Crystals of two elements: calculated Fermi velocity, Young's modulus and elastic constant C44

I ran optB86b-vdW calculations in VASP 6.6.1 for 11 crystals of two elements and collected their Fermi velocity, Young's modulus and elastic constant C44 in the table below.

```
crystal     structure  mean Fermi velocity (×10⁵ m/s)  Young's modulus (GPa)  C44 (GPa)
ZrGe        rock salt                            4.62                    128      23.62
CaPd        CsCl type                            6.37                     60      29.99
Rh2Sb    antifluorite                            6.92                    143      48.16
Al2Ni    antifluorite                            8.96                    138      51.85
Rh2As    antifluorite                            7.74                    198      53.10
Al2Cu    antifluorite                           11.38                    141      63.02
CuPd        CsCl type                            3.77                    136      95.93
FePt3      Cu3Au type                            3.06                    223     103.99
Ni3Pt      Cu3Au type                            2.31                    247     131.50
MnCo        CsCl type                            3.19                    277     134.04
VC          rock salt                            4.63                    539     193.95
```

VC has the highest Young's modulus in the table, at 539 GPa, and CaPd the lowest Young's modulus, at 60 GPa. Sorting the table by elastic constant C44 puts most crystals in a similar order by Young's modulus, so a higher elastic constant C44 usually means a higher Young's modulus. Not every crystal fits. Compared with Rh2Sb, CuPd has a higher elastic constant C44 (95.93 GPa versus 48.16 GPa) but a lower Young's modulus (136 GPa versus 143 GPa).